### Effective hole mass, effective electron mass and minimum direct gap of crystals that contain tellurium

This table lists the effective hole mass, effective electron mass and minimum direct gap of 19 crystals that contain tellurium, calculated with PBEsol in GPAW 26.7.0. The crystal structures were relaxed beforehand with r2SCAN. Mean atomic masses are included for reference. They follow from the formula of each crystal.

| crystal | structure | hole mass (mₑ) | mean atomic mass (u) | electron mass (mₑ) | minimum direct gap (eV) |
|---|---|---|---|---|---|
| LiGaTe2 | I-42d | 0.328 | 82.97 | 0.22 | 1.690 |
| TeSO6 | R-3 | 2.055 | 31.96 | 0.50 | 1.476 |
| ZnAlSbTe | R3m | 0.182 | 85.43 | 0.10 | 1.112 |
| K5NaTe3 | P-62m | 1.211 | 66.81 | 0.24 | 1.081 |
| Mg3Te2Se | C222 | 0.519 | 67.85 | 0.15 | 1.068 |
| ZnTeO4 | P2/c | 1.496 | 42.83 | 0.21 | 1.060 |
| Mg2Cd2Te2SeS | Pmm2 | 0.295 | 79.96 | 0.14 | 1.041 |
| ZnHgSnTe3 | Cm | 0.553 | 127.91 | 0.38 | 1.025 |
| ZnGaInTe4 | I-4 | 0.202 | 108.62 | 0.09 | 0.939 |
| NaBiTe2 | Fdd2 | 0.338 | 121.79 | 0.20 | 0.923 |
| ZnBeHgTe3 | Cm | 0.179 | 109.63 | 0.08 | 0.846 |
| MgZnHgTe3 | Cm | 0.163 | 112.18 | 0.07 | 0.701 |
| ZnCd3Te4 | Pm | 0.180 | 114.13 | 0.06 | 0.645 |
| Zn7HgTe7Se | Pm | 0.183 | 101.90 | 0.07 | 0.459 |
| GeSnTeSe | R3m | 0.207 | 99.48 | 0.37 | 0.445 |
| Zn2TeSe | P3m1 | 0.226 | 84.33 | 0.08 | 0.442 |
| MgCd3Te2Se2 | P3m1 | 0.227 | 96.83 | 0.08 | 0.432 |
| Cd4TeSeS2 | Cm | 0.193 | 90.04 | 0.07 | 0.357 |
| AlGaTe2 | I4/mcm | 0.389 | 87.98 | 0.40 | 0.341 |

Values of the effective hole mass lie between 0.163 mₑ, for MgZnHgTe3, and 2.055 mₑ, for TeSO6. Crystals with a larger effective electron mass tend to have a larger effective hole mass as well, although the relation is not strict. GeSnTeSe and Mg3Te2Se run against the tendency: with an effective electron mass of 0.37 mₑ against 0.15 mₑ, GeSnTeSe has the larger effective electron mass, whereas its effective hole mass, 0.207 mₑ against 0.519 mₑ, is smaller.